## Formation energy and band gap of crystals of 5 elements: calculated values

I ran PBEsol calculations in GPAW 26.7.0 for 8 crystals of 5 elements, and the table gives their formation energy and band gap.

| crystal | formation energy (eV/atom) | band gap (eV) |
|---|---|---|
| MnFe3CoNiPt2 (Pmm2) | -0.051 | 0.00 |
| Sc2ZrAs2SeS (Pmmm) | -1.328 | 0.00 |
| MnFeCo2Ni2Pd2 (Pmmm) | 0.004 | 0.00 |
| In4B4As3PN4 (P3m1) | -0.115 | 0.00 |
| GaAg2BTe3Se (P1) | -0.067 | 0.70 |
| LiZnPTeSe3 (P1) | -0.401 | 1.09 |
| Hf3Si2Ge2SnO16 (Pmm2) | -2.539 | 1.74 |
| Na8Tl2Br2Cl7F (Pm) | -1.696 | 3.07 |

In this set, MnFeCo2Ni2Pd2 has the highest formation energy and Hf3Si2Ge2SnO16 the lowest formation energy, with values of 0.004 eV/atom and -2.539 eV/atom. The formation energy and the band gap tend to move in opposite directions in this set. An exception to this is GaAg2BTe3Se. Its formation energy (-0.067 eV/atom) is higher than that of Sc2ZrAs2SeS (-1.328 eV/atom), yet its band gap (0.70 eV) is larger than the 0.00 eV of Sc2ZrAs2SeS.

Measured band gaps are usually larger than those calculated with PBEsol.